The table below lists the surface energy and work function of 14 films that contain germanium, all calculated with LDA in Quantum ESPRESSO.

| crystal | crystal structure | film | surface energy (J/m²) | work function (eV) |
|---|---|---|---|---|
| Pd2Pt4Ge3(010) | Amm2 | 17.4 Å | 1.747 | 5.323 |
| NiPtGe2(100) | Pmn2_1 | 7.1 Å | 1.634 | 4.971 |
| MnCrGe2(110) | Heusler | 4.1 Å | 1.209 | 4.896 |
| RuGe(001) | P2_13 | 9.6 Å | 2.025 | 4.887 |
| Ge3C(11-20) | R3m | 5.4 Å | 0.906 | 4.885 |
| MnPdGe(10-10) | P-62m | 10.0 Å | 1.815 | 4.840 |
| TaMnGe4(100) | C2/m | 4.1 Å | 1.361 | 4.722 |
| Ni2SiGe(010) | Pmc2_1 | 11.2 Å | 2.391 | 4.709 |
| SiGe2C(11-20) | R3m | 5.3 Å | 0.909 | 4.689 |
| TiTaSi2Ge2(110) | F222 | 8.4 Å | 2.446 | 4.446 |
| CaZnBeGe2(100) | P4/nmm | 8.1 Å | 1.058 | 4.206 |
| TiSiGe(010) | Fdd2 | 10.7 Å | 2.071 | 4.151 |
| HfTiGe2(010) | Amm2 | 7.5 Å | 1.911 | 4.123 |
| SrLaGe4(11-20) | P6/mmm | 8.7 Å | 0.696 | 3.718 |

The surface energy is highest for TiTaSi2Ge2(110), at 2.446 J/m², and lowest for SrLaGe4(11-20), at 0.696 J/m². Knowing the surface energy of a crystal in this table tells us little about its work function.